Results for crystals of three elements: Debye temperature, minimum optical phonon frequency and shear modulus

The table below lists the Debye temperature, minimum optical phonon frequency and shear modulus of 14 crystals of three elements. All values were calculated with PET-OMat-S in UPET.

| crystal | elastic Debye temperature (K) | min. optical phonon at Γ (cm⁻¹) | shear modulus (GPa) |
|---|---|---|---|
| TiSnO4 (Cmmm) | 602.07 | -145 | 92.5 |
| CdHgS2 (P-4m2) | 191.11 | 37 | 17.2 |
| AlBiS3 (P2_1/m) | 258.31 | 42 | 23.3 |
| NbGaBi (Cc) | 250.43 | 47 | 41.6 |
| MgZn2Se3 (I-4m2) | 260.92 | 63 | 22.9 |
| ZnCo2Te4 (spinel) | 231.97 | 75 | 27.9 |
| CoWGe (P-62m) | 377.76 | 76 | 94.1 |
| CoIrGe2 (P2_1) | 246.15 | 80 | 36.7 |
| MgFePd (Imma) | 345.82 | 83 | 44.3 |
| Cu2TeSe (P-6m2) | 144.65 | 85 | 9.5 |
| Ti3MoGe2 (P-3m1) | 373.61 | 110 | 53.3 |
| AlGaRu2 (Heusler) | 441.91 | 144 | 91.5 |
| MnFe2Co (P3m1) | 564.71 | 148 | 129.2 |
| HfTiSi4 (F222) | 511.21 | 153 | 91.2 |

As a general tendency, the Debye temperature and the shear modulus rise together: crystals whose Debye temperature is higher usually have a higher shear modulus. This does not hold for MgZn2Se3 and CoIrGe2. Although MgZn2Se3 has the higher Debye temperature of the two (260.92 K against 246.15 K), its shear modulus is lower, at 22.9 GPa against 36.7 GPa. A further exception concerns HfTiSi4 and CoWGe. HfTiSi4 has the higher Debye temperature of the two (511.21 K against 377.76 K), yet its shear modulus of 91.2 GPa is lower than the 94.1 GPa of CoWGe. At 129.2 GPa, the shear modulus of MnFe2Co is the highest in this set, while Cu2TeSe has the lowest shear modulus, 9.5 GPa. By convention, the phonon frequencies in this table are given as negative when they are imaginary. A structure with such a frequency is not stable in its present form.